# Net spin moments per atom of crystals of space group Amm2 that contain oxygen

The table holds 7 crystals of space group Amm2 that contain oxygen. It lists their net spin moments per atom. VASP 6.6.1 was used to compute these with r2SCAN. A separate relaxation with PBEsol gave the crystal structures. The mean atomic mass is not a calculated result. It follows from the formula.

<table>
<tr><th>crystal</th><th>mean atomic mass (u)</th><th>net moment per atom (μB)</th></tr>
<tr><td>KZr2TiO6</td><td>36.5</td><td>0.10</td></tr>
<tr><td>NbMoO5</td><td>38.4</td><td>0.13</td></tr>
<tr><td>TaV3O8</td><td>38.5</td><td>0.33</td></tr>
<tr><td>VWO5</td><td>45.0</td><td>0.13</td></tr>
<tr><td>Sr2ZrRuO6</td><td>46.4</td><td>0.21</td></tr>
<tr><td>MnAlBi2O6</td><td>59.6</td><td>0.40</td></tr>
<tr><td>AlFeBi2O6</td><td>59.7</td><td>0.47</td></tr>
</table>

The net spin moment per atom ranges from 0.10 μB to 0.47 μB. The low end is KZr2TiO6. The high end is AlFeBi2O6. Crystals with a higher mean atomic mass mostly have a larger net spin moment per atom as well. This is a tendency, not a strict rule. An exception: VWO5 has a mean atomic mass of 45.0 u, above the 38.5 u of TaV3O8. Its net spin moment per atom, 0.13 μB, is smaller than the 0.33 μB of TaV3O8. Compare NbMoO5 with TaV3O8. Their mean atomic masses are close, 38.4 u and 38.5 u. Their net spin moments per atom are not, 0.13 μB and 0.33 μB.